# Calculated surface energy and mean nearest-neighbour distance of films that contain arsenic

The table lists the surface energy and mean nearest-neighbour distance of 10 films that contain arsenic. All values were calculated with PET-MAD-S 1.6+D3(BJ) in UPET.

```
crystal           crystal structure    film  surface energy (J/m²)  mean nearest-neighbour distance (Å)
Al3GaAsP3(11-20)                R3m   3.9 Å                   0.87                               2.3035
Al2In2As3P(010)                  Cm   4.1 Å                   0.71                               2.4052
AlGaInAs3(11-20)               P3m1   4.2 Å                   0.66                               2.4341
Al2Ga2InAs5(010)                 Cm   8.2 Å                   0.85                               2.4479
Al2GaAs2P(010)                   Cm   6.0 Å                   1.04                               2.3718
In5As3P2(11-20)                 R3m   8.6 Å                   0.74                               2.5601
LiBeAs(100)                  P4/nmm   7.5 Å                   0.92                               2.3313
In5SbAs4(100)                 I-4m2   4.4 Å                   0.57                               2.6121
GaAs(110)               zinc blende  22.0 Å                   0.82                               2.4349
GaIn2As3(100)                  Imm2   4.3 Å                   0.60                               2.4739
```

Crystals with a larger mean nearest-neighbour distance mostly have a lower surface energy. Compare Al2Ga2InAs5(010) with Al2In2As3P(010). Al2Ga2InAs5(010) has the larger mean nearest-neighbour distance of the two, 2.4479 Å against 2.4052 Å. Its surface energy is still higher, 0.85 J/m² against 0.71 J/m². This pair is an exception.